### Calculated density, Poisson's ratio, bulk modulus and elastic constant C11 of crystals that contain antimony

Each row is one of 16 crystals that contain antimony, and the columns give its density, Poisson's ratio, bulk modulus and elastic constant C11 as calculated with PET-OMAD-S using UPET.

```
crystal        structure  density (g/cm³)  Poisson's ratio  bulk modulus (GPa)  C11 (GPa)
CuAuSb2            P-3m1             10.0            0.380                  91        121
Li2PtSb            F-43m              8.9            0.353                  84         94
MgPdSb      half-Heusler              6.8            0.350                  84        116
La2ZnAgSb4         P-4m2              7.7            0.315                  63        102
AlIn2SbP2          I-4m2              4.6            0.340                  61         96
Sb2Se           I4_1/amd              6.4            0.313                  55         69
Al2GaSb2As          P3m1              4.6            0.270                  54         99
AgSbTe2             R-3m              7.5            0.323                  54         85
InSbS2              R-3m              5.3            0.347                  51         79
Al4InSb5             R3m              4.6            0.269                  49         91
Cu3SbTe4           P-43m              7.1            0.368                  48         62
Al4Bi2SbAs         P-42m              5.2            0.281                  48         71
GaAlSb2            P-4m2              4.9            0.256                  48         90
Mg4GaSb             R-3m              3.3            0.238                  44         80
Mg4AlSb             R-3m              2.7            0.245                  41         74
NaSb2        cubic Laves              5.1            0.364                  39         48
```

There is a clear tendency in the table. Crystals whose elastic constant C11 is higher usually have a bulk modulus that is higher. One pair that goes against it is GaAlSb2 (elastic constant C11 90 GPa, bulk modulus 48 GPa) and Sb2Se (elastic constant C11 69 GPa, bulk modulus 55 GPa). GaAlSb2 has the higher elastic constant C11, yet its bulk modulus is lower. Take one more pair, Mg4AlSb and Cu3SbTe4. The elastic constant C11 is 74 GPa for Mg4AlSb and 62 GPa for Cu3SbTe4, so Mg4AlSb has the higher elastic constant C11. Still, the bulk modulus of Mg4AlSb (41 GPa) is lower than that of Cu3SbTe4 (48 GPa). The highest elastic constant C11 in the table belongs to CuAuSb2 (121 GPa), the lowest to NaSb2 (48 GPa).

These calculations say nothing about whether each crystal can actually be made. Some exist only on paper.